We calculate shear modulus, elastic constant C44 and minimum optical phonon frequency for 12 crystals of space group P3m1 with PET-OMat-S, using UPET, and list them below.

| crystal | shear modulus (GPa) | C44 (GPa) | min. optical phonon at Γ (cm⁻¹) |
|---|---|---|---|
| GaInAsP | 31 | 26.84 | 50 |
| CoNiPd | 81 | 69.64 | 93 |
| V3Al2WC2 | 121 | 132.18 | 85 |
| ZrNb2CN2 | 134 | 172.99 | 111 |
| ScIn4SbAs5N | 9 | 13.34 | 20 |
| In2Ni2Au | 33 | 30.36 | 80 |
| Al4Sb3As | 29 | 24.86 | 42 |
| In4SbP3 | 24 | 21.55 | 32 |
| TiNbVN3 | 123 | 162.22 | 120 |
| TaWMoP3 | 137 | 181.11 | 120 |
| In3Sb2P | 20 | 17.30 | 27 |
| TiMoN | 103 | 70.49 | 170 |

Of all entries, ScIn4SbAs5N shows the lowest shear modulus, 9 GPa, and TaWMoP3 the highest shear modulus, 137 GPa. Sorting by elastic constant C44 gives exactly the same order as sorting by shear modulus. Averaged over the 5 crystals that contain indium, the shear modulus is 23 GPa. The others average 104 GPa.